My calculations with PBEsol in VASP gave the formation energy, volume per atom and density of the 8 crystals that contain lanthanum shown in the table. The mean atomic mass follows from the formula of each crystal and was not obtained from the calculations.

| crystal | structure | formation energy (eV/atom) | volume per atom (Å³) | density (g/cm³) | mean atomic mass (u) |
|---|---|---|---|---|---|
| LiLaPbP2 | Pmmm | -0.7511 | 21.26 | 6.5 | 83 |
| La8Sn5Pb | I-4 | -0.7679 | 32.43 | 7.0 | 137 |
| LaAl3Pd2 | P6/mmm | -0.8451 | 18.21 | 6.6 | 72 |
| LaScGaN3 | I4mm | -1.0469 | 13.36 | 6.1 | 49 |
| LaAlBi2O6 | Pmn2_1 | -2.1378 | 15.37 | 7.3 | 68 |
| LaV2InO8 | I-4m2 | -2.5371 | 13.60 | 4.9 | 40 |
| LaInO3 | Imma | -2.5833 | 14.02 | 7.1 | 60 |
| LaYTaNbO8 | P2 | -3.3071 | 12.80 | 6.8 | 52 |

As far as I can see, the mean atomic mass tends to be higher where the volume per atom is larger, with some exceptions. For LaV2InO8 and LaYTaNbO8, the relation is reversed. The volume per atom of LaV2InO8 is larger (13.60 Å³ against 12.80 Å³), but its mean atomic mass is lower (40 u against 52 u). At the top of the range for volume per atom is La8Sn5Pb with 32.43 Å³, and at the bottom is LaYTaNbO8 with 12.80 Å³.